Here we look at 10 films with (100) faces. The table shows their mean nearest-neighbour distance and ionisation energy. We calculated these values with PBE, using Quantum ESPRESSO.

| crystal | crystal structure | film | mean nearest-neighbour distance (Å) | ionisation energy (eV) |
|---|---|---|---|---|
| Sc2Al3GaN6(100) | C2/m | 13.6 Å | 2.03 | 3.752 |
| YAlGaN3(100) | P2_1 | 15.3 Å | 1.95 | 3.784 |
| Pb6SeS5(100) | C2/m | 19.2 Å | 2.84 | 4.289 |
| SnPb4SeS4(100) | I4mm | 4.3 Å | 2.74 | 4.790 |
| ZrO2(100) | P4_2/nmc | 16.3 Å | 2.06 | 5.673 |
| In2SeS(100) | Pmn2_1 | 8.2 Å | 2.54 | 5.696 |
| AlGaO3(100) | C2/m | 17.7 Å | 1.86 | 6.832 |
| TiO2(100) | rutile | 7.0 Å | 1.88 | 7.751 |
| SiGeO4(100) | Cmmm | 9.2 Å | 1.78 | 7.767 |
| GeO2(100) | Pbcn | 8.8 Å | 1.85 | 8.372 |

The ionisation energy and the mean nearest-neighbour distance tend to move in opposite directions. Where the ionisation energy is higher, the mean nearest-neighbour distance is usually smaller. A few crystals may not follow this. Take SnPb4SeS4(100) and Sc2Al3GaN6(100) as a counterexample. Their ionisation energy values are 4.790 eV and 3.752 eV. Their mean nearest-neighbour distance values are 2.74 Å and 2.03 Å. So SnPb4SeS4(100) has the higher ionisation energy, but its mean nearest-neighbour distance is larger. Which crystal has the highest ionisation energy? The answer is GeO2(100), with 8.372 eV. The lowest ionisation energy is found for Sc2Al3GaN6(100), with 3.752 eV.